### How crystals of space group P4/mmm that contain antimony compare in formation energy and lattice parameter a

For 6 crystals of space group P4/mmm that contain antimony, we calculated the formation energy and lattice parameter a with LDA, using Quantum ESPRESSO, and gathered the results in the table.

```
crystal	formation energy (eV/atom)	a (Å)
Au2BiSb	0.0443	5.4364
ScAlSb2	-0.4294	4.0009
CaMg2SbN	-0.9666	4.3217
Cs2LiSbI6	-1.3019	5.8173
Cs2LiSbBr6	-1.5488	5.4205
Cs2LiSbCl6	-1.7085	5.1559
```

- Of all the crystals here, Cs2LiSbI6 has the largest lattice parameter a (5.8173 Å) and ScAlSb2 the smallest (4.0009 Å).
- There is no clear trend linking lattice parameter a and formation energy among these crystals.
- Swap one element for the next one down its group, and the lattice parameter a goes up every time: Cs2LiSbCl6 5.1559 Å, Cs2LiSbBr6 5.4205 Å, Cs2LiSbI6 5.8173 Å.
- Among the 3 crystals that contain caesium, the mean lattice parameter a is 5.4646 Å. The remaining crystals average 4.5863 Å.
- The lattice parameter a barely differs between Au2BiSb (5.4364 Å) and Cs2LiSbBr6 (5.4205 Å), but the formation energy clearly does, at 0.0443 eV/atom and -1.5488 eV/atom.